Below are 14 crystals of four elements. Their mean nearest-neighbour distance and minimum direct gap come from calculations with r2SCAN, run in VASP 6.6.1.

\begin{tabular}{lrr}
\hline
crystal & mean nearest-neighbour distance (Å) & minimum direct gap (eV) \\
\hline
LaLuMgO4 (Aem2) & 2.0749 & 4.494 \\
Na2ZnSiO4 (C222\_1) & 1.8336 & 4.036 \\
Li2ZrSO6 (R3) & 1.7697 & 3.760 \\
Hf2NbAlO8 (I-4) & 1.8879 & 3.681 \\
Mg2VInO6 (Cc) & 1.8970 & 2.445 \\
YSc2InN4 (R-3m) & 2.3016 & 1.960 \\
Al3InAs2P2 (Pm) & 2.4087 & 1.870 \\
Sc3AlIn3N7 (Cm) & 2.2023 & 1.760 \\
AgHgSbS3 (Cc) & 2.4409 & 1.614 \\
LiHfAlPd (F-43m) & 2.7220 & 1.556 \\
Tl2SnAs2S6 (P-3) & 2.4595 & 1.351 \\
Cd7Te5SeS (Cm) & 2.7202 & 0.927 \\
AlAgTeS (Pmm2) & 2.5384 & 0.353 \\
Cd2HgTe2Se (I-4m2) & 2.7618 & 0.353 \\
\hline
\end{tabular}

For the minimum direct gap, a mean of 3.683 eV holds for the 5 crystals that contain oxygen, and a mean of 1.305 eV for the others. On the whole, a larger minimum direct gap goes with a smaller mean nearest-neighbour distance in this table. A few crystals may not follow this. LaLuMgO4 and Li2ZrSO6 go against this tendency. LaLuMgO4 has the larger minimum direct gap of the two (4.494 eV and 3.760 eV), but its mean nearest-neighbour distance of 2.0749 Å is larger than that of Li2ZrSO6, which is 1.7697 Å.